## Table of band gap and maximum atomic spin moment for crystals of space group R-3m that contain oxygen

For 9 crystals of space group R-3m that contain oxygen, the band gap and maximum atomic spin moment were calculated with WC using FLEUR, and the results are given below. Relaxed structures from PBE served as input for the calculations reported here. No calculation is required for the mean atomic mass, which is fixed by the formula.

```
crystal	mean atomic mass (u)	band gap (eV)	max. spin moment of an atom (μB)
NiO	37	0.805	1.356
MgCu4O5	36	0.000	0.000
VO	33	0.591	1.965
LiNiO2	24	0.000	0.780
MgFeO2	28	0.000	3.558
CoNiO2	37	0.000	2.363
MgMnO2	28	0.565	4.434
MgNiO2	29	1.074	1.568
MnCoO2	36	0.000	4.217
```

From these values, no systematic dependence of the maximum atomic spin moment on the mean atomic mass can be identified. Averaged over the 4 crystals that contain nickel, the maximum atomic spin moment is 1.517 μB. For the other crystals the average is 2.835 μB. At the upper end of the range of maximum atomic spin moment lies MgMnO2 with 4.434 μB. At the lower end lies MgCu4O5 with 0.000 μB.